For 6 crystals of space group R-3m I computed the formation energy, mean nearest-neighbour distance and density using PW91 as implemented in SIESTA. The values are collected below. I did not calculate the mean atomic mass. It comes from the chemical formula alone.

```
crystal     mean atomic mass (u)  formation energy (eV/atom)  mean nearest-neighbour distance (Å)  density (g/cm³)
Li5Zr2                     31.02                       0.360                                 2.75              2.6
NbRu                       96.99                       0.042                                 2.78             10.0
HfNbV4                     79.19                      -0.003                                 2.68              8.3
Ni4CuPdSn2                 80.27                      -0.131                                 2.56              9.6
HfAlC2                     57.37                      -0.201                                 2.24              8.3
ScGaP2                     44.16                      -0.628                                 2.62              4.0
```

As a rule, a higher density goes with a higher mean atomic mass in this table. Density equals mean atomic mass over volume per atom. In u and Å³ this ratio times 1.6605 is the density in g/cm³. The density ranges from 2.6 g/cm³ for Li5Zr2 to 10.0 g/cm³ for NbRu.